Here are effective hole mass and band gap of 7 crystals that contain magnesium. Every number comes from a PBEsol calculation in SIESTA. The structures had been relaxed with r2SCAN beforehand.

```
crystal,hole mass (mₑ),band gap (eV)
Mg4Zn3O7 (C2/m),1.387,2.31
MgTaNbO6 (P-42_1m),1.939,2.31
Mg8Te7Se (Pmm2),0.426,2.26
La2MgTiO6 (P4/mmm),0.958,1.85
MgZn7Se2S6 (P3m1),0.417,1.73
Mg3Zn4Cd2Se9 (Cm),0.293,1.40
MgSi2SnN4 (Cm),0.908,0.81
```

3 of the crystals contain oxygen. Their mean band gap is 2.16 eV, compared with 1.55 eV for the rest. There is a positive tendency between band gap and effective hole mass. Where the band gap is larger, the effective hole mass is mostly larger too. Compare MgZn7Se2S6 with MgSi2SnN4: band gap 1.73 eV against 0.81 eV, so MgZn7Se2S6 has the larger band gap. Its effective hole mass, 0.417 mₑ, is still smaller than the 0.908 mₑ of MgSi2SnN4. Whether every crystal listed can be made is not something these calculations tell you. Some are known only as calculated structures.